**Crystals that contain selenium: maximum zone-centre phonon frequency without LO shift and minimum direct gap**

The table gives maximum zone-centre phonon frequency without LO shift and minimum direct gap for 14 crystals that contain selenium, calculated with PBEsol in the unnamed plane-wave code.

```
crystal,structure,"max. phonon at Γ, no LO shift (cm⁻¹)",minimum direct gap (eV)
Cd4SeS3,Pmm2,287,0.80
Zn3CdSe4,Pmm2,223,0.94
Mg2Zn2TeSe3,R3m,333,0.44
AlCuSeS,I2_12_12_1,411,1.30
Cu2HgSiTeSeS2,Cm,445,0.34
K3NaSe2O8,P-3m1,904,3.82
MgCd5Se6,P3m1,292,0.74
MgZn3Se4,Cm,310,1.45
Zn5Cd2Se7,R3m,238,0.74
BaZrSeO2,P4/mmm,334,1.95
BaSe3,P4/mbm,189,1.02
HfSe2,Pca2_1,235,1.03
Mg2SeS,P3m1,330,2.74
Sc2Se3,C2/m,300,0.77
```

Across these crystals, maximum zone-centre phonon frequency without LO shift and minimum direct gap appear unrelated. The minimum direct gap is largest for K3NaSe2O8 and smallest for Cu2HgSiTeSeS2. With maximum zone-centre phonon frequency without LO shift 333 cm⁻¹ for Mg2Zn2TeSe3 and 334 cm⁻¹ for BaZrSeO2, the two are close, yet their minimum direct gaps differ clearly: 0.44 eV against 1.95 eV.